Calculations with LDA in CP2K give the lattice parameter a and Fermi velocity shown here. The set holds 7 crystals with the Heusler structure that contain silver. The calculations do not give the mean atomic mass. It follows directly from the formula.

<table>
<tr><th>crystal</th><th>mean atomic mass (u)</th><th>a (Å)</th><th>mean Fermi velocity (×10⁵ m/s)</th></tr>
<tr><td>MgCdAg2</td><td>88.11</td><td>6.5393</td><td>14.18</td></tr>
<tr><td>Ni2AgSn</td><td>85.99</td><td>6.0364</td><td>6.38</td></tr>
<tr><td>Ni2AgSi</td><td>63.34</td><td>5.7517</td><td>6.31</td></tr>
<tr><td>Ni2AgGe</td><td>74.47</td><td>5.8312</td><td>5.84</td></tr>
<tr><td>ZrCdAg2</td><td>104.84</td><td>6.6065</td><td>5.72</td></tr>
<tr><td>InNi2Ag</td><td>85.02</td><td>6.0304</td><td>5.60</td></tr>
<tr><td>YCdAg2</td><td>104.26</td><td>6.7944</td><td>5.26</td></tr>
</table>

There is a tendency here. Crystals with a larger lattice parameter a mostly show a higher mean atomic mass too. YCdAg2 goes against this. Its lattice parameter a is larger than that of ZrCdAg2, 6.7944 Å against 6.6065 Å. Yet its mean atomic mass is lower: 104.26 u against 104.84 u.